## Crystals of space group Pm: minimum direct gap, effective electron mass and effective hole mass

The table below holds minimum direct gap, effective electron mass and effective hole mass for 16 crystals of space group Pm. All values were calculated with PBEsol using VASP.

| crystal | minimum direct gap (eV) | electron mass (mₑ) | hole mass (mₑ) |
|---|---|---|---|
| ScAl3N4 | 3.719 | 0.3 | 2.995 |
| Cd2SeSO6 | 3.305 | 1.0 | 1.253 |
| CsLiH2O2 | 3.008 | 0.5 | 1.447 |
| ZrSi5N8 | 2.700 | 1.1 | 1.213 |
| Sc2Al3B3N8 | 2.109 | 1.2 | 1.352 |
| La2Sc2N3F3 | 2.006 | 0.9 | 1.432 |
| TaNbAs2O8 | 1.941 | 1.5 | 2.023 |
| HfSi2GeO8 | 1.935 | 0.6 | 1.583 |
| Mg3HgSe4 | 1.154 | 0.1 | 0.351 |
| ZnCd3SeS3 | 1.092 | 0.1 | 0.306 |
| Zr3HfS8 | 1.007 | 0.3 | 0.512 |
| Al2GaInSe6 | 0.764 | 0.2 | 0.726 |
| Zn3In2Si3N8 | 0.663 | 0.2 | 0.774 |
| ScAlN2 | 0.646 | 0.3 | 0.455 |
| Mg2Sn2SeS3 | 0.586 | 0.3 | 0.306 |
| Mg2Zn3Cd3O8 | 0.500 | 0.1 | 0.384 |

- Where the effective hole mass is larger, the effective electron mass is mostly larger too.
- ScAl3N4 and ZrSi5N8 go against the trend. Effective hole mass: 2.995 mₑ and 1.213 mₑ. Effective electron mass: 0.3 mₑ and 1.1 mₑ, so the effective electron mass of ScAl3N4 is smaller.
- The 3 crystals that contain zinc average 0.1 mₑ in effective electron mass. The others average 0.6 mₑ.

Whether every crystal listed here can be synthesized is not settled by calculations of this kind, and some are known only on paper.